## Calculated values of distance to the site's neighbours, maximum atomic spin moment and change in volume per atom for point defects in crystals that contain hafnium

For 6 point defects in crystals that contain hafnium, the distance to the site's neighbours, maximum atomic spin moment and change in volume per atom were calculated with PBEsol using the unnamed plane-wave code, and the results are given in the table.

| crystal | crystal structure | defect | mean distance to neighbours (Å) | max. spin moment of an atom (μB) | change in volume (%) |
|---|---|---|---|---|---|
| ZrHfO4 | I-4m2 | 20% Y | 2.222 | 0.1 | 1.980 |
| ZrHf3O8 | Pmm2 | N-doped, cell of 24 atoms | 2.078 | 0.5 | 0.647 |
| HfTi2VO8 | Cmm2 | Ga-doped, cell of 24 atoms | 1.994 | 0.7 | 1.121 |
| Zr2HfTiO8 | C222 | 16.7% V | 1.959 | 0.7 | −2.002 |
| HfO2 | P4_2/nmc | 12.5% Fe | 1.845 | 3.1 | −1.107 |
| ZrHfGe2O8 | I-4 | Al-doped, cell of 24 atoms | 1.802 | 0.1 | −0.144 |

The distance to the site's neighbours is largest for ZrHfO4 with 20% Y (2.222 Å) and smallest for Al-doped ZrHfGe2O8 (1.802 Å). Crystals with a larger change in volume per atom tend to have a larger distance to the site's neighbours as well. One deviation is seen for Al-doped ZrHfGe2O8 compared with Zr2HfTiO8 with 16.7% V: the change in volume per atom is larger for Al-doped ZrHfGe2O8 (−0.144 %) than for Zr2HfTiO8 with 16.7% V (−2.002 %), whereas the distance to the site's neighbours of Al-doped ZrHfGe2O8 (1.802 Å) is smaller than that of Zr2HfTiO8 with 16.7% V (1.959 Å).